This table collects 21 crystals that contain silicon. Their formation energies were calculated with VASP 6.6.1 at the PBEsol level. The mean atomic mass is not a calculated result. It follows directly from the formula.

| crystal | formation energy (eV/atom) | mean atomic mass (u) |
|---|---|---|
| Pt2Si (Pnnm) | −0.49 | 139.41 |
| Si4GeSn5 (R3m) | 0.18 | 77.85 |
| TiSi4GeN8 (Pm) | −1.07 | 24.64 |
| ZrSi4Ge4SnC2 (Pmm2) | 0.23 | 53.07 |
| Zr2CuAuSi4 (P-4m2) | −0.59 | 69.41 |
| Ca6SiGeO2 (Imm2) | −1.60 | 37.32 |
| W3SiO8 (Immm) | −2.11 | 58.97 |
| Ag2HgSiSe3O (Cm) | −0.45 | 87.17 |
| HfNi2MoSi8 (P2/m) | −0.31 | 51.38 |
| ZrTiSi2 (Pm) | −0.91 | 48.82 |
| NbSi7C8 (Cm) | −0.10 | 24.10 |
| SiPb2N4 (I-42d) | 0.27 | 71.22 |
| CoPt2Si6 (I4/mmm) | −0.54 | 68.62 |
| TiSiGe (P2_1/c) | −0.58 | 49.53 |
| Si2Ge7Sn (Imm2) | 0.04 | 68.33 |
| Ca2Hf2SiCl5 (Immm) | −1.57 | 64.25 |
| SrSiCO (P3m1) | 0.04 | 35.93 |
| Ca12SiSn3O4 (Im-3m) | −1.67 | 46.46 |
| Mo5SiB2 (I4/mcm) | −0.46 | 66.18 |
| RuMo3Si4 (P-6m2) | −0.44 | 62.66 |
| V6NiSi (P-4m2) | −0.34 | 49.05 |

- If you sort by formation energy, SiPb2N4 comes out on top with 0.27 eV/atom, while W3SiO8 sits at the bottom with −2.11 eV/atom.
- We see no clear connection between mean atomic mass and formation energy across these crystals.
- Of the crystals in the table, 3 contain calcium. Their mean formation energy is −1.61 eV/atom, while the rest average −0.42 eV/atom.